For 19 crystals of two elements, the table reports volume per atom and minimum optical phonon frequency as obtained from calculations with PBE. These calculations were carried out in VASP.

```
crystal    structure  volume per atom (Å³)  min. optical phonon at Γ (cm⁻¹)
Y2O3           P-3m1                 13.76                              133
NaAu2    cubic Laves                 20.83                               55
SiGe          P6_3mc                 21.93                               47
GaSb2           Pa-3                 27.13                               28
ZrAl          P4/mmm                 19.33                              230
RhPb       NiAs type                 21.27                               99
Li3Bi          Fm-3m                 18.93                              157
Fe3Pt     Cu3Au type                 13.03                              127
SnS2            Pa-3                 21.75                              −43
PrHg2         P6/mmm                 25.76                               42
Zr2Cu         I4/mmm                 19.51                              128
MgF2            Imma                 18.62                               43
TaSi2           Fddd                 14.79                              140
BeCl2         P3_121                 21.80                               51
HfS2        I4_1/amd                 23.86                               40
InHg         WC type                 27.24                               33
AlFe3          Fm-3m                 11.81                              203
PtSi          P4/nmm                 14.81                               92
AgP2          P2_1/c                 19.26                               50
```

Across the table, the minimum optical phonon frequency is highest for ZrAl and lowest for SnS2. The two values are 230 cm⁻¹ and −43 cm⁻¹. Crystals with a higher minimum optical phonon frequency tend to have a smaller volume per atom. ZrAl runs against this tendency when compared with Fe3Pt. Its minimum optical phonon frequency is higher, with 230 cm⁻¹ as opposed to 127 cm⁻¹. Its volume per atom, however, is larger, with 19.33 Å³ as opposed to 13.03 Å³. A further exception is RhPb, which has a higher minimum optical phonon frequency than MgF2 (99 cm⁻¹ against 43 cm⁻¹). Its volume per atom, however, is larger, at 21.27 Å³ against 18.62 Å³. The minimum optical phonon frequency is almost identical for Fe3Pt (127 cm⁻¹) and Zr2Cu (128 cm⁻¹). The volume per atom, by contrast, is 13.03 Å³ for Fe3Pt and 19.51 Å³ for Zr2Cu. The table lists imaginary phonon frequencies as negative numbers. Any such value indicates that the structure is not stable as it stands.